We consider 6 crystals of space group R3c. Their longitudinal speed of sound, volume per atom, transverse speed of sound and Poisson's ratio were computed in MACE 0.3.16 at the MACE-MPA-0+D3(BJ) level and are listed below.

```json
[
  {"crystal": "LuYO3", "longitudinal speed of sound (km/s)": 5.742, "volume per atom (Å³)": 13.951, "transverse speed of sound (km/s)": 3.09, "Poisson's ratio": 0.2964},
  {"crystal": "LiTaO3", "longitudinal speed of sound (km/s)": 5.782, "volume per atom (Å³)": 10.573, "transverse speed of sound (km/s)": 3.48, "Poisson's ratio": 0.2163},
  {"crystal": "ScInO3", "longitudinal speed of sound (km/s)": 6.929, "volume per atom (Å³)": 12.395, "transverse speed of sound (km/s)": 3.63, "Poisson's ratio": 0.3111},
  {"crystal": "AlInO3", "longitudinal speed of sound (km/s)": 7.022, "volume per atom (Å³)": 10.325, "transverse speed of sound (km/s)": 3.96, "Poisson's ratio": 0.2669},
  {"crystal": "ScGaO3", "longitudinal speed of sound (km/s)": 7.505, "volume per atom (Å³)": 10.735, "transverse speed of sound (km/s)": 3.95, "Poisson's ratio": 0.3085},
  {"crystal": "ScAlO3", "longitudinal speed of sound (km/s)": 8.916, "volume per atom (Å³)": 9.790, "transverse speed of sound (km/s)": 5.09, "Poisson's ratio": 0.2589}
]
```

The transverse speed of sound and the volume per atom tend to move in opposite directions. Where the transverse speed of sound is higher, the volume per atom is mostly smaller. Compare ScInO3 and LiTaO3. The transverse speed of sound of ScInO3 is higher, at 3.63 km/s against 3.48 km/s. Yet its volume per atom is larger: 12.395 Å³ against 10.573 Å³.

Among these crystals, the volume per atom of LuYO3 is largest, namely 13.951 Å³. That of ScAlO3 is smallest, namely 9.790 Å³. The series ScAlO3 9.790 Å³, ScGaO3 10.735 Å³, ScInO3 12.395 Å³ follows one group downwards. At each step the volume per atom becomes larger.